# Formation energy and mean nearest-neighbour distance for a set of crystals of space group Cm that contain nitrogen

We calculated the formation energy and mean nearest-neighbour distance of 18 crystals of space group Cm that contain nitrogen with PBEsol, using VASP 6.6.1, and collected the results in the table below. We list the mean atomic mass for reference. It is taken from the formula rather than computed.

```
crystal      formation energy (eV/atom)  mean nearest-neighbour distance (Å)  mean atomic mass (u)
Al3GaSb3N                       -0.1007                                 2.29                 66.24
Al6SbN5                         -1.0045                                 1.93                 29.47
Ga2In3N5                        -0.2244                                 2.01                 55.39
In2PN                            0.0320                                 2.27                 68.66
Y2In3BN6                        -0.4977                                 2.00                 51.43
ZrHf2Ti3N6                      -1.9304                                 2.12                 56.32
AlB2SbN2                        -0.4701                                 1.68                 33.06
Zr2WMoN4                        -1.0632                                 2.19                 64.78
Al3Ga3SbN5                      -0.5326                                 1.96                 40.16
Al4PN3                          -1.0077                                 1.96                 22.62
Al2Ga4Sb3N3                     -0.2044                                 2.12                 61.68
MgSiGeSnN4                      -0.5114                                 1.85                 37.47
Al2Ga2SbN3                      -0.4260                                 1.99                 44.65
TaNbCN                          -0.9549                                 2.19                 74.97
NbVN2                           -1.3330                                 2.10                 42.97
HfNb5C3N3                       -1.0428                                 2.17                 60.09
YSc4GaN6                        -1.6666                                 2.18                 35.21
YSc3AlN5                        -1.7849                                 2.17                 32.08
```

- Looking at the mean nearest-neighbour distance, Al3GaSb3N comes out on top with 2.29 Å, and AlB2SbN2 comes last with 1.68 Å.
- On the whole, the mean nearest-neighbour distance goes up with the mean atomic mass: where the mean atomic mass is higher, the mean nearest-neighbour distance is mostly larger too.
- The trend does not hold for Ga2In3N5 and YSc4GaN6. The mean atomic mass is 55.39 u for Ga2In3N5 and 35.21 u for YSc4GaN6, while the mean nearest-neighbour distance is 2.01 Å for Ga2In3N5, which is smaller than the 2.18 Å of YSc4GaN6.